## Crystals of space group P-3m1 that contain sulfur: minimum direct gap and lattice parameter a

Below are the calculated minimum direct gap and lattice parameter a of 9 crystals of space group P-3m1 that contain sulfur. The calculations used PBE as implemented in the unnamed plane-wave code.

| crystal | minimum direct gap (eV) | a (Å) |
|---|---|---|
| ScGaAu2S4 | 0.833 | 3.740 |
| Mg2PbSe2S | 1.544 | 3.973 |
| Ge3TeS2 | 0.186 | 3.987 |
| Cd2PbSe2S | 0.944 | 4.105 |
| HgSnPb4S6 | 0.419 | 4.188 |
| Sr4HgSnS6 | 1.316 | 4.240 |
| Pb3TeS2 | 0.624 | 4.376 |
| Ba4HgSnS6 | 1.145 | 4.431 |
| Pb3Te2S | 0.732 | 4.509 |

The lattice parameter a and the minimum direct gap vary largely independently of one another across the table. In lattice parameter a, the table spans from ScGaAu2S4, at 3.740 Å, up to Pb3Te2S, at 4.509 Å. With lattice parameters a of 3.973 Å and 3.987 Å, Mg2PbSe2S and Ge3TeS2 are almost alike in this respect, but the minimum direct gap is 1.544 eV for Mg2PbSe2S and 0.186 eV for Ge3TeS2. Not every crystal in this set has necessarily been made, and some exist only on paper. Calculations of this kind cannot settle whether they can be.